### Density and mean nearest-neighbour distance across a set of crystals of space group I4/mcm

We calculated the density and mean nearest-neighbour distance of 15 crystals of space group I4/mcm with PET-OMat-S, using UPET 0.3.1. The results are shown in the table below. We should keep in mind that the mean atomic mass is not a calculated result. It is simply read off from the formula.

\begin{tabular}{lrrr}
\hline
crystal & density (g/cm³) & mean nearest-neighbour distance (Å) & mean atomic mass (u) \\
\hline
Ba3GeO5 & 5.77 & 2.2125 & 63 \\
SrZrO3 & 5.31 & 2.2094 & 45 \\
CuRu2 & 10.92 & 2.3596 & 89 \\
Zr2Si & 5.99 & 2.7719 & 70 \\
CsSn2Cl5 & 3.44 & 2.7858 & 68 \\
Hf2Ge & 12.24 & 2.7755 & 143 \\
SrRuO3 & 6.33 & 2.1129 & 47 \\
Sr5Si3 & 3.33 & 3.0975 & 65 \\
MnSn2 & 8.36 & 2.7510 & 97 \\
Al2Cu & 4.37 & 2.5360 & 39 \\
La3In4Cl & 6.64 & 3.0421 & 114 \\
GaInS2 & 4.29 & 2.4836 & 62 \\
Hf2Ga & 11.92 & 2.7918 & 142 \\
LaAlO3 & 6.38 & 2.0421 & 43 \\
Mn2B & 7.60 & 2.1266 & 40 \\
\hline
\end{tabular}

Comparing any two crystals in the table, the one with the larger mean nearest-neighbour distance will usually have the higher mean atomic mass too. This is a general pattern rather than a rule without exceptions. One exception is given by Sr5Si3 and Hf2Ge, with values of mean nearest-neighbour distance of 3.0975 Å and 2.7755 Å and values of mean atomic mass of 65 u and 143 u. Here the crystal with the larger mean nearest-neighbour distance, Sr5Si3, has the lower mean atomic mass. Looking only at the mean nearest-neighbour distance, we could hardly tell Zr2Si (2.7719 Å) from Hf2Ge (2.7755 Å). Their mean atomic mass, however, is clearly different, with 70 u for Zr2Si and 143 u for Hf2Ge. The crystal with the largest mean nearest-neighbour distance is Sr5Si3 (3.0975 Å), and the one with the smallest mean nearest-neighbour distance is LaAlO3 (2.0421 Å).